Here you find calculated net spin moment per atom, formation energy and volume per atom for 9 crystals of space group F-43m. The method is PBE, and the program is VASP 6.6.1.

| crystal | net moment per atom (μB) | formation energy (eV/atom) | volume per atom (Å³) |
|---|---|---|---|
| YFeNi4O8 | 0.1 | -1.31 | 10.88 |
| Cr4Ga13Si4 | 0.1 | -0.07 | 15.87 |
| Fe5Pd5B2 | 1.2 | -0.10 | 12.44 |
| Li5V4O8 | 0.5 | -2.09 | 8.81 |
| Fe22WB6 | 1.5 | -0.19 | 10.23 |
| Mn4Al13Si4 | 0.1 | -0.22 | 14.98 |
| Ba4ZnNi | 0.0 | 0.01 | 38.33 |
| InCo12Ni10Si6 | 0.6 | -0.14 | 11.89 |
| Li4MnF7 | 0.3 | -2.78 | 12.26 |

Crystals with a higher formation energy tend to have a larger volume per atom as well. Compare Fe22WB6 (formation energy -0.19 eV/atom, volume per atom 10.23 Å³) with Li4MnF7 (formation energy -2.78 eV/atom, volume per atom 12.26 Å³). Fe22WB6 has the higher formation energy, yet the smaller volume per atom. Expect PBE volumes to be slightly too large and PBE densities slightly too low.